Crystals that contain strontium: bulk modulus, mean nearest-neighbour distance, shear modulus and formation energy

8 crystals that contain strontium. Columns: bulk modulus, mean nearest-neighbour distance, shear modulus and formation energy. Values calculated with AM05, run in SIESTA.

| crystal | structure | bulk modulus (GPa) | mean nearest-neighbour distance (Å) | shear modulus (GPa) | formation energy (eV/atom) |
|---|---|---|---|---|---|
| Sr2TiSnO6 | Fm-3m | 166.95 | 2.13 | 103.79 | -2.761 |
| SrMg2N2 | P4mm | 75.51 | 2.17 | 31.89 | -0.781 |
| BaSr2Nb3O9 | P-3m1 | 187.22 | 2.18 | 95.85 | -3.048 |
| SrCaO2 | R-3m | 100.28 | 2.46 | 67.59 | -2.941 |
| SrCu2S2 | I4/mmm | 78.47 | 2.53 | 32.53 | -0.955 |
| SrO | rock salt | 92.53 | 2.57 | 62.18 | -2.871 |
| SrLa | R-3m | 21.74 | 3.85 | 10.59 | 0.111 |
| SrLa | WC type | 22.33 | 3.88 | 10.26 | 0.108 |

BaSr2Nb3O9 has the highest bulk modulus in the table, 187.22 GPa. SrLa (R-3m) has the lowest, 21.74 GPa. Where the bulk modulus is higher, the shear modulus is mostly higher too. BaSr2Nb3O9 vs Sr2TiSnO6: the bulk modulus of BaSr2Nb3O9 is higher (187.22 GPa vs 166.95 GPa), its shear modulus lower (95.85 GPa vs 103.79 GPa). Contrary to the trend.